For 6 crystals of space group R-3m, the Grüneisen parameter, longitudinal speed of sound, shear modulus and mean nearest-neighbour distance were calculated at the PBEsol level using VASP 6.6.1. The results are collected in the following table.

```
crystal	Grüneisen parameter at 300 K	longitudinal speed of sound (km/s)	shear modulus (GPa)	mean nearest-neighbour distance (Å)
Ti2MoB6	1.47	10.50	249.4	1.9493
TiNb2B6	1.49	9.96	243.2	1.9724
Hf2VB6	1.44	7.83	237.6	1.9805
HfV2B6	1.53	8.83	232.5	1.9412
HfTaC2	1.73	6.57	221.3	2.2452
Zr2AlB6	1.51	9.64	193.2	2.0034
```

As a rule, though not without exception, a crystal with a larger Grüneisen parameter has a lower shear modulus. The trend does not hold for every pair. Ti2MoB6 has the larger Grüneisen parameter (1.47 against 1.44), yet its shear modulus is higher than that of Hf2VB6 (249.4 GPa against 237.6 GPa). The largest Grüneisen parameter in the table belongs to HfTaC2, with 1.73. The smallest belongs to Hf2VB6, with 1.44.